Point defects in crystals that contain tantalum: defect formation energy and density of states near the Fermi level

Here we have 10 point defects in crystals that contain tantalum, and for each one the table lists the defect formation energy and density of states near the Fermi level, which we calculated with PBE in Quantum ESPRESSO 7.5.

| crystal | crystal structure | defect | defect formation energy (eV) | DOS within 0.4 eV of the Fermi level (states/eV per atom) |
|---|---|---|---|---|
| Ta6InSn | Pm-3 | In vacancy, cell of 31 atoms | 3.31 | 1.142 |
| TaNb2Ru9 | P4/mmm | Ta-on-Nb antisite, cell of 24 atoms | -0.20 | 1.140 |
| TaRuN | P4/nmm | Ru-on-Ta antisite, cell of 24 atoms | 3.49 | 0.737 |
| TaVC2 | P4/mmm | C vacancy (next to 4 Ta and 2 V), cell of 31 atoms | 0.54 | 0.554 |
| Ta4Zn5 | I4/mmm | Ta-on-Zn antisite (14-fold site), cell of 27 atoms | 0.81 | 0.534 |
| TaMoN2 | P-3m1 | Ta-on-Mo antisite, cell of 36 atoms | -1.24 | 0.377 |
| TaSiC2 | P6_3mc | Li interstitial, cell of 33 atoms | 0.45 | 0.354 |
| HfTaN2 | P-6m2 | H interstitial, cell of 37 atoms | 0.35 | 0.311 |
| ZrTa2C3 | Pmmm | C vacancy (site 4 of 4), cell of 23 atoms | 0.37 | 0.268 |
| TaNbN2 | P-3m1 | Ta vacancy, +1.2% biaxial strain in the (0001) plane, cell of 31 atoms | 1.26 | 0.254 |

Among these crystals, the Ru-on-Ta antisite in TaRuN has the highest defect formation energy, 3.49 eV, while the Ta-on-Mo antisite in TaMoN2 has the lowest, -1.24 eV. So here the defect formation energy doesn't follow the density of states near the Fermi level in any obvious way. The energies below are for neutral defects, with atoms exchanged with the pure elements.